Calculated distance to the site's neighbours and change in volume per atom of point defects in crystals that contain hafnium

In the table, 11 point defects in crystals that contain hafnium appear with their distance to the site's neighbours and change in volume per atom. Each value was calculated with PET-MAD-S 1.6+D3(BJ) in UPET.

\begin{tabular}{lrrrr}
\hline
crystal & crystal structure & defect & mean distance to neighbours (Å) & change in volume (\%) \\
\hline
Hf3SeS5 & P3m1 & 20\% Bi & 3.12 & 4.29 \\
ZrHfSeS3 & P3m1 & Bi-doped, cell of 24 atoms & 3.09 & 0.68 \\
HfSeS & P-3m1 & Sb-doped, cell of 24 atoms & 2.73 & 1.28 \\
ZrHfSe2S2 & P-3m1 & As-doped, cell of 24 atoms & 2.62 & -1.02 \\
Zr2HfSe6 & C2/m & Ta-doped, cell of 36 atoms & 2.59 & -0.98 \\
HfSe2 & CdI2 type & 12.5\% P, −1\% biaxial strain in the (0001) plane & 2.52 & -1.67 \\
ZrHf3Se4S4 & P3m1 & P-doped, cell of 36 atoms & 2.51 & -0.11 \\
HfTiSi2C4 & P3m1 & In-doped, cell of 32 atoms & 2.19 & 2.74 \\
HfNCl & R-3m & O-doped, +1.6\% biaxial strain in the (0001) plane, cell of 24 atoms & 2.18 & -0.25 \\
HfS2 & CdI2 type & 5.56\% N, +3\% biaxial strain in the (0001) plane & 2.06 & -0.51 \\
ZrHfTi2O8 & Cm & 25\% Pd & 2.01 & 0.73 \\
\hline
\end{tabular}

We found no clear connection between change in volume per atom and distance to the site's neighbours among these crystals.